Calculated work function, maximum atomic spin moment and density of states near the Fermi level of films that contain copper

Calculations with LDA in CP2K gave the work function, maximum atomic spin moment and density of states near the Fermi level of 9 films that contain copper. The table shows the results. Before these calculations, the structures were relaxed with a different method, PBEsol.

| crystal | crystal structure | film | work function (eV) | max. spin moment of an atom (μB) | DOS within 0.2 eV of the Fermi level (states/eV per atom) |
|---|---|---|---|---|---|
| Cu3SO2(101) | – | 8 Å, S at the surface | 5.457 | 0.0 | 0.5 |
| Cu3SeO2(101) | – | 8 Å, Se at the surface | 5.050 | 0.0 | 0.6 |
| MnAl2Cu(110) | P4/mmm | 7.9 Å | 4.754 | 3.3 | 0.6 |
| CoCu2Ag(11-20) | P3m1 | 3.9 Å | 4.780 | 2.0 | 0.7 |
| CoCu3(110) | P4/mmm | 3.5 Å | 5.028 | 1.9 | 0.7 |
| MnAlCdCu(110) | P4mm | 4.0 Å | 4.515 | 3.7 | 0.8 |
| CoCu2(001) | I4/mmm | 5.5 Å | 5.075 | 1.6 | 0.9 |
| Mn2CuSn(100) | Ama2 | 4.3 Å | 4.508 | 3.9 | 1.0 |
| NiCu(110) | CsCl type | 7.9 Å | 5.274 | 0.4 | 1.4 |

Crystals with a larger work function mostly have a smaller maximum atomic spin moment. NiCu(110) and Cu3SeO2(101) break the pattern. The work function is 5.274 eV for NiCu(110) and 5.050 eV for Cu3SeO2(101). The maximum atomic spin moment is 0.4 μB for NiCu(110) and 0.0 μB for Cu3SeO2(101), so that of NiCu(110) is larger.

Cu3SeO2(101) and CoCu2(001) match closely in work function (5.050 eV, 5.075 eV). Yet the maximum atomic spin moment of Cu3SeO2(101) is 0.0 μB, while that of CoCu2(001) is 1.6 μB. Among these crystals, 3 contain manganese. Their mean maximum atomic spin moment is 3.6 μB. For the rest it is 1.0 μB.